## The maximum atomic spin moment and density of states near the Fermi level of crystals of space group P-6m2

Calculations with PBEsol in GPAW gave the maximum atomic spin moment and density of states near the Fermi level of 6 crystals of space group P-6m2, which are collected in the table below. The crystal structures had been relaxed with rev-vdW-DF2 before these calculations were made. The column of mean atomic mass followed from the formula alone and was not part of the calculated results.

```
crystal,max. spin moment of an atom (μB),DOS within 0.2 eV of the Fermi level (states/eV per atom),mean atomic mass (u)
ReWTe4,0.00,0.59,147
ReWSe4,0.00,0.62,114
ReMoTe4,0.34,0.61,132
VTeSe,0.74,0.66,86
VMoTe4,0.83,0.29,110
MnTeS,1.73,0.65,72
```

A mean maximum atomic spin moment of 0.11 μB was found for the 3 crystals that contain rhenium, against 1.10 μB for the rest. A smaller maximum atomic spin moment was usually found in the crystals whose mean atomic mass was higher. One exception was ReMoTe4, whose mean atomic mass of 132 u was higher than the 114 u of ReWSe4, while its maximum atomic spin moment, 0.34 μB, was larger than that of ReWSe4, 0.00 μB.